**Crystals that contain arsenic: band gap, formation energy and volume per atom**

The table below lists the band gap, formation energy and volume per atom of 17 crystals that contain arsenic, calculated with r2SCAN+D3(BJ)-ATM in the unnamed plane-wave code. The mean atomic mass is taken from the formula of each crystal, not from the calculations.

\begin{tabular}{lrrrr}
\hline
crystal & mean atomic mass (u) & band gap (eV) & formation energy (eV/atom) & volume per atom (Å³) \\
\hline
Nb2AsP (Pc) & 73 & 0.0 & -0.966 & 16.6 \\
Hg2GeSnAs4 (I-4) & 112 & 0.0 & -0.017 & 26.6 \\
Ga4In4Bi3SbAs4 (R3m) & 112 & 0.0 & -0.205 & 29.4 \\
Al3InBAs5 (R3m) & 58 & 0.0 & -0.284 & 21.9 \\
Ga3InAsN3 (Amm2) & 55 & 0.0 & -0.307 & 14.8 \\
Ga4In4BiSb3As4 (R3m) & 101 & 0.0 & -0.261 & 28.7 \\
CdGeAs2 (I-42d) & 84 & 0.2 & -0.139 & 24.9 \\
In5As4P (I-4) & 90 & 0.3 & -0.370 & 27.6 \\
In2AsP (P-4m2) & 84 & 0.6 & -0.361 & 26.8 \\
AlGa2InAs4 (Amm2) & 73 & 0.9 & -0.446 & 23.9 \\
Zn3Ga3SbAs2S3 (Cm) & 64 & 1.1 & -0.629 & 22.0 \\
Al5SbAs4 (Imm2) & 56 & 1.2 & -0.517 & 23.8 \\
AlGaIn2AsP3 (Cm) & 62 & 1.3 & -0.465 & 23.2 \\
Al5GaIn2As8 (I-4m2) & 65 & 1.4 & -0.517 & 23.9 \\
AlGa2As2P (P3m1) & 58 & 1.5 & -0.519 & 21.7 \\
AlGa3As2P2 (Cm) & 56 & 1.7 & -0.528 & 21.3 \\
NbAsO4 (P-1) & 39 & 2.6 & -2.203 & 13.5 \\
\hline
\end{tabular}

In general, the band gap tends to be smaller where the formation energy is higher, though not in every case. AlGa2InAs4 goes against this trend. Its formation energy is higher than that of Nb2AsP, -0.446 eV/atom against -0.966 eV/atom. Yet its band gap is larger, 0.9 eV against 0.0 eV.